For this part of the report, 17 crystals of space group P4mm that contain carbon were calculated with MACE-MPA-0 in MACE 0.3.16, and their elastic constant C12, lattice parameter a and maximum zone-centre phonon frequency without LO shift are given in the table.

```
crystal,C12 (GPa),a (Å),"max. phonon at Γ, no LO shift (cm⁻¹)"
GdB5C,88.2,4.12,1347.2
LaB5C,102.9,4.17,1289.1
ScMnBC,127.7,3.39,1169.0
ScCoBC,121.5,3.41,1123.6
YFeBC,89.5,3.62,1067.0
LuFeBC,73.7,3.55,1053.3
ZrFeBC,159.9,3.40,869.7
Nb3Mo3C4,253.7,3.14,673.4
TiNbCN,260.6,3.10,643.4
Mn3Zn2Cr3C2,91.7,3.88,638.1
TiMoCN,268.0,3.07,628.6
HfTiCN,178.9,3.16,623.0
ZrNb5CN5,313.3,3.15,614.7
Hf3CrC2N2,143.5,3.21,595.0
Hf3MoC2N2,212.4,3.22,554.2
Ta4CBr,79.9,3.20,549.5
NaTi2AsC,73.2,4.00,473.6
```

When the crystals were compared, those with a larger lattice parameter a mostly had a lower elastic constant C12. This did not hold for LaB5C and LuFeBC. The lattice parameter a of LaB5C was larger, 4.17 Å against 3.55 Å, yet its elastic constant C12 was higher, 102.9 GPa against 73.7 GPa. ScCoBC and Ta4CBr likewise went against the tendency. In our results ScCoBC showed the larger lattice parameter a (3.41 Å versus 3.20 Å) together with a higher elastic constant C12 (121.5 GPa versus 79.9 GPa). Although the lattice parameter a of HfTiCN (3.16 Å) was very close to that of Ta4CBr (3.20 Å), the elastic constant C12 was clearly different: 178.9 GPa for HfTiCN and 79.9 GPa for Ta4CBr. The mean elastic constant C12 was 275.9 GPa for the 3 crystals that contain niobium and 129.4 GPa for the remaining ones. At the top end, the elastic constant C12 of ZrNb5CN5 was 313.3 GPa. At the bottom end was NaTi2AsC, with an elastic constant C12 of 73.2 GPa.